## Table of volume per atom and elastic constant C12 for elemental crystals

For 11 elemental crystals, the volume per atom and elastic constant C12 were calculated at the r2SCAN level using GPAW. The results are collected in the following table.

| crystal | structure | volume per atom (Å³) | C12 (GPa) |
|---|---|---|---|
| Cd | R-3m | 21.7 | 52 |
| C | P6_3/mmc | 5.7 | 96 |
| Si | P6_3/mmc | 20.2 | 53 |
| S | P3_121 | 26.9 | 4 |
| Tl | bcc | 29.7 | 31 |
| Si | diamond | 20.2 | 61 |
| Te | P3_221 | 35.7 | 5 |
| Li | fcc | 21.1 | 12 |
| Cu | hcp | 11.6 | 143 |
| Pb | hcp | 30.9 | 41 |
| Mo | bcc | 15.7 | 163 |

The elastic constant C12 ranges from 4 GPa for S to 163 GPa for Mo. A larger volume per atom mostly goes with a lower elastic constant C12 in this table. An exception: Pb has a larger volume per atom than S (30.9 Å³ and 26.9 Å³), but the elastic constant C12 of Pb, 41 GPa, is higher than that of S, 4 GPa. Likewise, Mo has a larger volume per atom than C, 15.7 Å³ against 5.7 Å³, while the elastic constant C12 of Mo is higher than that of C, 163 GPa against 96 GPa.